Change in volume per atom and distance to the site's neighbours for a set of point defects in crystals that contain oxygen

The change in volume per atom and distance to the site's neighbours given here for 14 point defects in crystals that contain oxygen were calculated, with PBEsol as the method and the unnamed code as the code.

| crystal | crystal structure | defect | change in volume (%) | mean distance to neighbours (Å) |
|---|---|---|---|---|
| Bi2SeO2 | I4/mmm | Pd-doped, cell of 25 atoms | 3.26 | 2.5167 |
| GaInO3 | P6_3/mmc | 25% Pb | 3.13 | 2.3140 |
| MgO | rock salt | 12.5% Au | 7.13 | 2.2787 |
| Ba3SiO5 | I4/mcm | Se-doped, cell of 36 atoms | 5.60 | 2.2239 |
| MgZnO2 | Pmn2_1 | Ag-doped, cell of 32 atoms | 1.87 | 2.2017 |
| MgZn2O3 | Cm | Y-doped, cell of 36 atoms | 2.98 | 2.1371 |
| ReWO6 | Pmma | F-doped, cell of 32 atoms | 0.51 | 2.0751 |
| BeO | wurtzite | 6.25% P | 6.66 | 2.0041 |
| ReO3 | P6_322 | 16.7% Nb, +1.5% biaxial strain in the (0001) plane | 1.43 | 1.9724 |
| Ba2Mn2Bi2O | P6_3/mmc | 25% Ga | 0.44 | 1.9596 |
| ZnO | wurtzite | Cr-doped, cell of 48 atoms | 0.51 | 1.9215 |
| SrCuO2 | P4/mmm | 25% Al | 0.54 | 1.8402 |
| ZrSiO4 | I4_1/a | Ge-doped, cell of 48 atoms | 0.83 | 1.7610 |
| FeCO3 | R-3c | 4.17% N | -0.18 | 1.3011 |

MgO with 12.5% Au has the largest change in volume per atom in the table, 7.13 %, and FeCO3 with 4.17% N the smallest, -0.18 %. In most cases, the crystal with the larger change in volume per atom also has the larger distance to the site's neighbours. Against the tendency, the distance to the site's neighbours of BeO with 6.25% P is smaller than that of GaInO3 with 25% Pb (2.0041 Å against 2.3140 Å), even though BeO with 6.25% P has the larger change in volume per atom (6.66 % against 3.13 %).